For 7 crystals of space group Pnma, the maximum atomic spin moment and density were computed with r2SCAN in VASP. The table shows them.

```
crystal	max. spin moment of an atom (μB)	density (g/cm³)
Co2B	1.398	8.2
CoC	1.820	7.1
LaCrO3	2.792	6.7
CaRuO3	1.449	5.5
CaMnO3	2.784	4.6
CrHO2	2.913	4.3
MnHO2	3.780	4.2
```

Of the crystals in the table, Co2B has the highest density, 8.2 g/cm³, and MnHO2 the lowest density, 4.2 g/cm³. On the whole, the density is lower where the maximum atomic spin moment is larger. Compare CoC with CaRuO3: maximum atomic spin moment 1.820 μB against 1.449 μB, density 7.1 g/cm³ against 5.5 g/cm³. The maximum atomic spin moment of CoC is larger, and still its density is higher. The maximum atomic spin moment of LaCrO3 is 2.792 μB, that of CaMnO3 2.784 μB, almost equal. Their densities differ clearly, 6.7 g/cm³ against 4.6 g/cm³.